**Results for point defects in crystals that contain titanium: distance to the site's neighbours and change in volume per atom**

The table gives distance to the site's neighbours and change in volume per atom of 14 point defects in crystals that contain titanium. These are calculated values, obtained with SevenNet-0+D3(BJ) in SevenNet 0.13.0.

| crystal | crystal structure | defect | mean distance to neighbours (Å) | change in volume (%) |
|---|---|---|---|---|
| TiSi6C7 | R3m | 4.76% B | 2.066 | 0.770 |
| Mg2TiO4 | Imma | Ag-doped, cell of 28 atoms | 2.141 | 2.615 |
| BaTiO3 | Pmm2 | F-doped, +0.8% biaxial strain in the (100) plane, cell of 40 atoms | 2.215 | 1.012 |
| HfTiSn2S8 | P3m1 | Ga-doped, cell of 36 atoms | 2.461 | −0.949 |
| MgTiO3 | R-3 | 16.7% P | 2.507 | 14.410 |
| NaLaTi2O6 | I-42m | 25% Nb | 2.006 | 2.811 |
| TiSn2Se6 | P-3m1 | Sb-doped, cell of 36 atoms | 2.728 | −0.032 |
| SrTiO3 | cubic perovskite | N-doped, cell of 40 atoms | 1.908 | 0.645 |
| TiO2 | P4_2/mnm | S-doped, cell of 24 atoms | 2.289 | 5.407 |
| BaSr7Ti8O24 | Pm-3m | La-doped, cell of 40 atoms | 2.717 | −0.037 |
| Sr3Ti2O7 | I4/mmm | Fe-doped, cell of 24 atoms | 1.968 | −0.118 |
| BaSrTi2O6 | Imm2 | V-doped, cell of 40 atoms | 1.974 | −0.517 |
| TiSn3Se4S4 | Cm | 12.5% P | 2.418 | 1.576 |
| ZrHfTi2S8 | P2/m | 6.25% Cl | 2.584 | 0.182 |

Sb-doped TiSn2Se6 has the largest distance to the site's neighbours in the table, at 2.728 Å. N-doped SrTiO3 has the smallest, at 1.908 Å. Knowing the distance to the site's neighbours of a crystal in this table does not help predict its change in volume per atom. Grouped by whether they contain tin: mean distance to the site's neighbours is 2.536 Å for the 3 that do and 2.216 Å for those that do not.